# Crystals that contain gallium: minimum optical phonon frequency, bulk modulus and longitudinal speed of sound

For 10 crystals that contain gallium, the minimum optical phonon frequency, bulk modulus and longitudinal speed of sound were calculated with PET-OMAD-S using UPET, and the results are collected in the table below.

```json
[
  {"crystal": "Ga2InBi2As (Cm)", "min. optical phonon at Γ (cm⁻¹)": 29.8, "bulk modulus (GPa)": 43.10, "longitudinal speed of sound (km/s)": 3.16},
  {"crystal": "Ga3InSb3N (R3m)", "min. optical phonon at Γ (cm⁻¹)": 47.3, "bulk modulus (GPa)": 62.19, "longitudinal speed of sound (km/s)": 3.89},
  {"crystal": "GaCuSiSe4 (I-4)", "min. optical phonon at Γ (cm⁻¹)": 71.9, "bulk modulus (GPa)": 43.88, "longitudinal speed of sound (km/s)": 3.99},
  {"crystal": "Ga2Pd (antifluorite)", "min. optical phonon at Γ (cm⁻¹)": 160.6, "bulk modulus (GPa)": 105.47, "longitudinal speed of sound (km/s)": 4.07},
  {"crystal": "Al2Ga2InAs5 (Imm2)", "min. optical phonon at Γ (cm⁻¹)": 46.9, "bulk modulus (GPa)": 62.70, "longitudinal speed of sound (km/s)": 4.73},
  {"crystal": "Ga5As2P2N (R3m)", "min. optical phonon at Γ (cm⁻¹)": 43.9, "bulk modulus (GPa)": 80.20, "longitudinal speed of sound (km/s)": 5.19},
  {"crystal": "AlGa3SbP3 (R3m)", "min. optical phonon at Γ (cm⁻¹)": 76.4, "bulk modulus (GPa)": 70.23, "longitudinal speed of sound (km/s)": 5.39},
  {"crystal": "ScGa5N6 (Cm)", "min. optical phonon at Γ (cm⁻¹)": 122.6, "bulk modulus (GPa)": 170.69, "longitudinal speed of sound (km/s)": 7.03},
  {"crystal": "Ga4B3P7 (Cm)", "min. optical phonon at Γ (cm⁻¹)": 83.1, "bulk modulus (GPa)": 105.60, "longitudinal speed of sound (km/s)": 7.15},
  {"crystal": "Sc2AlGaN4 (P3m1)", "min. optical phonon at Γ (cm⁻¹)": 103.2, "bulk modulus (GPa)": 158.09, "longitudinal speed of sound (km/s)": 7.71}
]
```

The bulk modulus ranges from 43.10 GPa for Ga2InBi2As to 170.69 GPa for ScGa5N6. Crystals with a higher longitudinal speed of sound tend to have a higher bulk modulus as well, although the relation is not strict.

AlGa3SbP3 departs from this tendency: its longitudinal speed of sound is higher than that of Ga2Pd (5.39 km/s against 4.07 km/s), yet its bulk modulus is lower (70.23 GPa against 105.47 GPa). The 3 crystals that contain indium have a mean bulk modulus of 56.00 GPa, against 104.88 GPa for the remaining crystals.